Results for crystals of space group C2/m, band gap, formation energy and density of states near the Fermi level

This log entry collects the band gap, formation energy and density of states near the Fermi level of 16 crystals of space group C2/m, calculated at the r2SCAN+rVV10 level in the unnamed plane-wave code. The mean atomic mass is not a calculated result but follows directly from the formula.

```
crystal,band gap (eV),formation energy (eV/atom),mean atomic mass (u),DOS within 0.2 eV of the Fermi level (states/eV per atom)
TaPt2S6,0.00,-0.676,84.83,0.5
Zr2TiTe6,0.00,-0.974,110.66,0.3
SiGePb,0.00,0.238,102.64,0.1
TaCo5,0.00,-0.001,79.27,0.8
Al5Ag,0.00,0.035,40.46,0.4
Ti2TaSe6,0.00,-1.184,83.39,0.4
Ti2TaS6,0.00,-1.498,52.12,0.4
TaAg5,0.00,0.228,120.05,0.4
TaPt5,0.00,-0.567,192.73,0.6
TaMo2S6,0.00,-1.031,62.80,0.2
NiSbS3,0.00,-0.218,55.33,0.4
In4Te3S3,0.00,-0.518,93.83,0.1
PtWSe2S2,0.00,-0.342,100.16,0.4
TaIr5,0.00,-0.384,190.34,0.8
NbPtSe2S2,0.00,-0.643,85.01,0.5
PtMoS4,0.00,-0.494,69.88,0.5
```

At the top of the range sits SiGePb, with a formation energy of 0.238 eV/atom. Ti2TaS6 is at the bottom with -1.498 eV/atom. For this set, mean atomic mass shows no obvious dependence on formation energy. The 3 crystals that contain titanium have a mean formation energy of -1.219 eV/atom, against -0.336 eV/atom for the rest.